The values of effective electron mass and minimum direct gap shown here for 10 crystals that contain scandium come from BLYP calculations carried out in SIESTA. No calculation is needed for the mean atomic mass, which is fixed by the chemical formula.

```
crystal     structure  mean atomic mass (u)  electron mass (mₑ)  minimum direct gap (eV)
ScTaPd2Pb2        R3m                 142.2                 0.6                    0.895
Sc2BN3         P6_3mc                  23.8                 0.3                    2.199
ScGa2BiO6          R3                  48.9                 0.8                    2.736
Sc3BiO6            R3                  44.0                 1.4                    3.055
ScTaPd2Si2        R3m                  82.5                 1.1                    1.230
Ca2ScNbO6      P4/mmm                  31.4                 0.4                    1.383
ScInN2             Cm                  46.9                 0.2                    1.377
ScAl2GaN4          Pm                  28.1                 0.3                    3.261
K3ScCl6         Fm-3m                  37.5                 2.9                    3.875
ScTaPd2Ge2        R3m                  97.3                 1.1                    1.169
```

A larger minimum direct gap tends to go with a lower mean atomic mass, although not in every case. Comparing K3ScCl6 and Sc2BN3 shows an exception. The minimum direct gap is larger for K3ScCl6 (3.875 eV) than for Sc2BN3 (2.199 eV). The mean atomic mass, however, is higher for K3ScCl6 (37.5 u) than for Sc2BN3 (23.8 u). Another counter-example: although ScGa2BiO6 has a larger minimum direct gap than Ca2ScNbO6 (2.736 eV and 1.383 eV respectively), its mean atomic mass is higher, at 48.9 u compared with 31.4 u. Taking only the 3 crystals that contain palladium, the mean minimum direct gap is 1.098 eV. For the others it is 2.555 eV. In this set, ScTaPd2Pb2 has the smallest minimum direct gap, at 0.895 eV, and K3ScCl6 the largest minimum direct gap, at 3.875 eV.